The density and mean nearest-neighbour distance of crystals that contain tin

For 8 crystals that contain tin, the density and mean nearest-neighbour distance were calculated with PBEsol using VASP 6.6.1, and the results are gathered in the following table.

```
crystal             structure  density (g/cm³)  mean nearest-neighbour distance (Å)
CdAu3Sn                  P3m1           13.216                               2.7814
Ge2SnPb4C3               P3m1            8.500                               2.3595
Ti2SnC               P6_3/mmc            6.460                               2.3252
GeSnTeS                  P4mm            5.563                               2.6729
Al3AgSn                    Cm            5.498                               2.8076
Ag2SnBr4Cl2            I4/mmm            5.181                               2.6950
CsSnBr3      cubic perovskite            4.284                               3.1149
Ca2SnPBr3              P4/mmm            3.899                               2.9058
```

The largest mean nearest-neighbour distance in the table is found for CsSnBr3, namely 3.1149 Å, and the smallest for Ti2SnC, namely 2.3252 Å. The density and the mean nearest-neighbour distance tend to run in opposite directions here: a higher density usually goes together with a smaller mean nearest-neighbour distance. An exception can be seen in CdAu3Sn compared with Ti2SnC, since CdAu3Sn has a higher density (13.216 g/cm³ as opposed to 6.460 g/cm³) but a larger mean nearest-neighbour distance (2.7814 Å as opposed to 2.3252 Å).